Below are 11 crystals that contain oxygen with their maximum atomic spin moment, Fermi velocity and volume per atom. I computed every value in VASP at the PBE level. With PBE, calculated volumes are usually a bit too large, so the densities come out a bit too low.

```
crystal          max. spin moment of an atom (μB)  mean Fermi velocity (×10⁵ m/s)  volume per atom (Å³)
MnCoO2 (R-3m)                                4.24                           0.923                10.123
NaCoO2 (C2/m)                                1.62                           1.031                10.576
CoO (rock salt)                              2.54                           1.054                 9.550
Eu2SeO (R-3m)                                6.59                           1.330                21.620
EuMnO2 (R-3m)                                6.46                           1.343                13.569
LiNiO2 (C2/m)                                0.72                           1.396                 8.634
VO2 (fluorite)                               1.13                           1.397                 8.948
CsTiSeO (Pmm2)                               0.77                           1.804                27.557
MnCdO2 (R-3m)                                4.40                           2.329                12.383
MnO2 (fluorite)                              3.21                           3.305                 9.087
FeAgTeO (R3m)                                3.45                           3.518                19.658
```

Knowing the Fermi velocity of a crystal in this table tells little about its volume per atom. Although Eu2SeO (1.330 ×10⁵ m/s) and EuMnO2 (1.343 ×10⁵ m/s) are close in Fermi velocity, their volume per atom differs clearly, with 21.620 Å³ for Eu2SeO against 13.569 Å³ for EuMnO2. In this table FeAgTeO reaches the highest Fermi velocity, 3.518 ×10⁵ m/s, while MnCoO2 has the lowest Fermi velocity, 0.923 ×10⁵ m/s.